# Films with (110) faces that contain arsenic: band gap and surface energy

Calculations with PBEsol in the unnamed code provided the band gap and surface energy for the 11 films with (110) faces that contain arsenic in the following table.

```json
[
  {"crystal": "CdGeAs2(110)", "crystal structure": "I-42d", "film": "16.8 Å", "band gap (eV)": 0.52, "surface energy (J/m²)": 0.6},
  {"crystal": "Sc5As4Se(110)", "crystal structure": "I4/m", "film": "18.1 Å", "band gap (eV)": 0.00, "surface energy (J/m²)": 1.3},
  {"crystal": "Ta5As4(110)", "crystal structure": "I4/m", "film": "6.9 Å", "band gap (eV)": 0.00, "surface energy (J/m²)": 1.2},
  {"crystal": "GaAlAs2(110)", "crystal structure": "I-42d", "film": "14.0 Å", "band gap (eV)": 0.71, "surface energy (J/m²)": 0.8},
  {"crystal": "Mn2As2O7(110)", "crystal structure": "C2/m", "film": "10.4 Å", "band gap (eV)": 0.63, "surface energy (J/m²)": 0.4},
  {"crystal": "PdAsSe(110)", "crystal structure": "P2_13", "film": "12.9 Å", "band gap (eV)": 0.00, "surface energy (J/m²)": 0.9},
  {"crystal": "Ga3Sb2As(110)", "crystal structure": "Cmc2_1", "film": "4.1 Å", "band gap (eV)": 1.54, "surface energy (J/m²)": 0.5},
  {"crystal": "MoAs2(110)", "crystal structure": "C2/m", "film": "6.1 Å", "band gap (eV)": 0.00, "surface energy (J/m²)": 1.3},
  {"crystal": "VCrAs2(110)", "crystal structure": "Pmc2_1", "film": "14.4 Å", "band gap (eV)": 0.00, "surface energy (J/m²)": 1.5},
  {"crystal": "InAs(110)", "crystal structure": "zinc blende", "film": "15.1 Å", "band gap (eV)": 0.45, "surface energy (J/m²)": 0.6},
  {"crystal": "Ga3AsN2(110)", "crystal structure": "Cmc2_1", "film": "10.3 Å", "band gap (eV)": 1.17, "surface energy (J/m²)": 0.9}
]
```

- On the whole, the band gap runs against the surface energy, with a higher surface energy usually accompanied by a smaller band gap.
- Compared with CdGeAs2(110), Ga3AsN2(110) has the higher surface energy (0.9 J/m² against 0.6 J/m²), but its band gap, 1.17 eV, is larger than the 0.52 eV of CdGeAs2(110).
- Taking only the 3 crystals that contain gallium, the mean band gap comes to 1.14 eV. The remaining crystals give 0.20 eV.